### Results for crystals of two elements: band gaps

Runs in VASP 6.6.1 with SCAN gave the band gaps of the 7 crystals of two elements listed in the table. Geometry: relaxed with HSE06 prior to the calculations recorded here. Mean atomic masses were taken from the formulas, not from the calculations.

```json
[
  {"crystal": "Sn2Te5 (C2/m)", "mean atomic mass (u)": 125.1, "band gap (eV)": 0.588},
  {"crystal": "CdSe (zinc blende)", "mean atomic mass (u)": 95.7, "band gap (eV)": 0.903},
  {"crystal": "MnS (wurtzite)", "mean atomic mass (u)": 43.5, "band gap (eV)": 1.007},
  {"crystal": "SnO2 (rutile)", "mean atomic mass (u)": 50.2, "band gap (eV)": 1.670},
  {"crystal": "TlCl (rock salt)", "mean atomic mass (u)": 119.9, "band gap (eV)": 2.805},
  {"crystal": "GeO2 (P3_121)", "mean atomic mass (u)": 34.9, "band gap (eV)": 4.023},
  {"crystal": "MgS (wurtzite)", "mean atomic mass (u)": 28.2, "band gap (eV)": 4.128}
]
```

In most cases, a crystal with a higher mean atomic mass showed a smaller band gap. TlCl and MnS were one exception. Although TlCl had the higher mean atomic mass (119.9 u, against 43.5 u for MnS), its band gap of 2.805 eV was larger than the 1.007 eV of MnS. MgS came out with the largest band gap (4.128 eV), while Sn2Te5 had the smallest band gap (0.588 eV).